The formation energy, band gap and density of 14 crystals that contain fluorine fill the table below. None of these numbers is measured. VASP computes them all with PBEsol.

```
crystal	structure	formation energy (eV/atom)	band gap (eV)	density (g/cm³)
PtPbF6	R-3m	-1.770	1.750	7.92
NaZnF3	Pnma	-2.504	3.680	4.11
InF3	P321	-2.491	3.756	4.01
Li3WF6	Fm-3m	-2.156	0.000	4.32
AlTlF4	P4/mmm	-2.987	4.151	6.07
RbAgB2F8	Amm2	-2.626	3.631	3.25
Mg2CuAuF6	Fm-3m	-2.171	0.000	5.96
SnF2	fluorite	-2.200	3.145	5.35
Fe2NF	R-3m	-0.589	0.000	5.85
RbLiF2	C2/c	-2.817	6.381	3.49
Ca2Cl3F	Pn-3m	-2.662	5.076	2.59
Rb3CrF6	I4/mmm	-2.727	1.931	3.67
RbKNiF6	F-43m	-2.228	1.694	3.52
Cs2MnH3F3	Fmm2	-1.462	1.505	3.73
```

The highest formation energy belongs to Fe2NF (-0.589 eV/atom) and the lowest to AlTlF4 (-2.987 eV/atom). Sort the crystals by band gap, and their formation energies mostly run the other way. Compare InF3 with Rb3CrF6. The band gap is larger for InF3, 3.756 eV against 1.931 eV, and still the formation energy of InF3 is higher: -2.491 eV/atom against -2.727 eV/atom. With PBEsol, band gaps typically turn out smaller than those found by measurement.